For 6 crystals that contain bismuth, the net spin moments per atom given below were calculated with PW91 using GPAW 26.7.0. All structures were taken after a relaxation with PBEsol. Only the mean atomic mass is taken from the formula. The other values are calculated.

| crystal | structure | net moment per atom (μB) | mean atomic mass (u) |
|---|---|---|---|
| TiAl2BiO6 | R3 | 0.100 | 40.7 |
| BiFeO3 | cubic perovskite | 0.530 | 62.6 |
| ScFe2BiO6 | R3 | 0.600 | 46.2 |
| MnCoBi | Pnma | 1.452 | 107.6 |
| TiAl2BiO6 | R32 | 0.100 | 40.7 |
| LaFe2BiO6 | R3 | 0.600 | 55.6 |

Crystals with a larger net spin moment per atom mostly have a higher mean atomic mass as well. ScFe2BiO6 and BiFeO3 go against this tendency: ScFe2BiO6 has the larger net spin moment per atom (0.600 μB against 0.530 μB), yet its mean atomic mass, 46.2 u, is lower than that of BiFeO3, 62.6 u.